## Calculated effective hole mass and minimum direct gap of sheets that contain sulfur

Calculations with r2SCAN, carried out in VASP, provided the effective hole mass and minimum direct gap of the 10 sheets that contain sulfur given in the table. Prior to these calculations, all structures had been relaxed with PBE+D3(BJ).

```
crystal,form,hole mass (mₑ),minimum direct gap (eV)
Zr2Hf2Se3S5,2 layers,0.22,0.91
HfSeS,3 layers,0.23,1.84
HfS2,3 layers,0.31,2.28
SnSeS,single layer,0.38,1.69
Hf2TiSnS8,2 layers,0.43,1.04
SiPbCS,2 layers,0.46,0.47
WSeS,single layer,0.47,1.94
WMoSeS3,single layer,0.51,1.90
Pd3P2S8,3 layers,1.22,1.90
PtS2,5 layers,1.24,1.06
```

The effective hole mass ranges from 0.22 mₑ for Zr2Hf2Se3S5 to 1.24 mₑ for PtS2. Within this set, the minimum direct gaps and effective hole masses show no evident correlation. The mean effective hole mass amounts to 0.30 mₑ for the 4 crystals that contain hafnium and to 0.71 mₑ for all other crystals in the table. Comparable values of the minimum direct gap are obtained for Hf2TiSnS8 and PtS2 (1.04 eV and 1.06 eV). Their effective hole masses, however, are clearly different: 0.43 mₑ for Hf2TiSnS8 and 1.24 mₑ for PtS2.